For 9 films with (001) faces, the work function and density of states near the Fermi level were calculated with RPBE using VASP and are given below. The structures used had been relaxed beforehand with PBE.

\begin{tabular}{lrrrr}
\hline
crystal & crystal structure & film & work function (eV) & DOS within 0.2 eV of the Fermi level (states/eV per atom) \\
\hline
ScSb(001) & rock salt & 17.7 Å & 4.21 & 0.155 \\
W(001) & bcc & 9.6 Å & 4.02 & 0.980 \\
TiSiGe(001) & C2/c & 10.9 Å & 3.78 & 0.657 \\
PdSe2(001) & Pa-3 & 9.4 Å & 4.72 & 0.415 \\
LaNiBN(001) & P4/nmm & 7.5 Å & 1.96 & 0.624 \\
Ag3Au2(001) & – & 10 Å, Au at the surface & 4.77 & 0.277 \\
ZrC(001) & rock salt & 7.1 Å & 3.66 & 0.181 \\
VO2(001) & P4\_2/mnm & 5.7 Å & 4.75 & 0.493 \\
MgCuAs(001) & P4/nmm & 19.0 Å & 3.17 & 0.075 \\
\hline
\end{tabular}

The density of states near the Fermi level ranges from 0.075 states/eV per atom for MgCuAs(001) to 0.980 states/eV per atom for W(001). In the present data, the work function and the density of states near the Fermi level are not related in any evident way.